Calculated elastic constant C13 and bulk modulus for crystals of space group I-4m2

The elastic constant C13 and bulk modulus given here for 6 crystals of space group I-4m2 were obtained by calculation, using MACE-MPA-0 as implemented in MACE 0.3.16.

| crystal | C13 (GPa) | bulk modulus (GPa) |
|---|---|---|
| NbAl2Pt | 151.38 | 187.9 |
| HfCoNiSi2 | 136.82 | 173.1 |
| NbAl2Co | 113.74 | 144.7 |
| LaGa2FePt | 72.12 | 79.1 |
| SrNiWAs2 | 55.40 | 73.8 |
| NaAlH4 | 16.08 | 26.9 |

The highest bulk modulus in the table belongs to NbAl2Pt, at 187.9 GPa. The lowest belongs to NaAlH4, at 26.9 GPa. Sorted by bulk modulus, the crystals stand in exactly the same order as sorted by elastic constant C13, without exception. Calculations of this kind do not show whether all of these crystals can be made, and some of them exist only on paper.